Computed change in volume per atom, substitution energy, distance to the site's neighbours and density of states near the Fermi level for a set of gold-doped crystals

For 13 gold-doped crystals, the change in volume per atom, substitution energy, distance to the site's neighbours and density of states near the Fermi level were calculated with PBEsol, using the unnamed code. The table collects the results.

| crystal | crystal structure | defect | change in volume (%) | substitution energy (eV) | mean distance to neighbours (Å) | DOS within 0.4 eV of the Fermi level (states/eV per atom) |
|---|---|---|---|---|---|---|
| Ti | hcp | Au-doped, cell of 36 atoms | -0.2 | -0.886 | 2.871 | 1.29 |
| InNi3 | Cu3Au type | Au-doped, cell of 32 atoms | 1.8 | -0.005 | 2.686 | 1.13 |
| Fe3Ni13 | P-6m2 | Au-doped, cell of 48 atoms | 1.4 | 0.460 | 2.546 | 1.01 |
| AgPt3 | Cu3Au type | Au-doped, cell of 32 atoms | 0.4 | 0.170 | 2.806 | 0.87 |
| Ti2Pd | I4/mmm | Au-doped, cell of 27 atoms | 0.7 | 0.403 | 2.737 | 0.79 |
| ZrAg | P4/nmm | Au-doped, cell of 32 atoms | 0.0 | -0.895 | 3.096 | 0.55 |
| LaGa2PtIr | Cmme | Au-doped, cell of 30 atoms | 0.5 | 0.765 | 2.585 | 0.52 |
| InPd3 | I4/mmm | Au-doped, cell of 32 atoms | 0.5 | 0.043 | 2.834 | 0.51 |
| HgPt5P | P4/mmm | Au-doped, cell of 28 atoms | 0.4 | 0.008 | 2.877 | 0.42 |
| CuAg4PdSn2 | Pm | Au-doped, cell of 32 atoms | 0.8 | 0.514 | 2.926 | 0.30 |
| PtSi | Pnma | Au-doped, cell of 32 atoms | 0.8 | 1.824 | 2.704 | 0.25 |
| Pd2Si | Pnma | Au-doped, cell of 24 atoms | 1.0 | 1.339 | 2.487 | 0.17 |
| Cd5HgO6 | C2/m | Au-doped, cell of 36 atoms | 1.7 | 2.719 | 2.274 | 0.07 |

- As a rule, though not without exceptions, a higher density of states near the Fermi level goes with a lower substitution energy in this table.
- Compare Au-doped Fe3Ni13 with Au-doped HgPt5P: a higher density of states near the Fermi level for Au-doped Fe3Ni13 (1.01 states/eV per atom against 0.42 states/eV per atom) comes with a higher substitution energy (0.460 eV against 0.008 eV).
- Au-doped InNi3 and Au-doped ZrAg also break the trend. The density of states near the Fermi level of Au-doped InNi3 is higher (1.13 states/eV per atom vs. 0.55 states/eV per atom), but its substitution energy is higher (-0.005 eV vs. -0.895 eV).
- The highest substitution energy belongs to Au-doped Cd5HgO6 (2.719 eV), the lowest substitution energy to Au-doped ZrAg (-0.895 eV).

The energies below are for neutral defects, measured against the pure elements as the source and sink of atoms.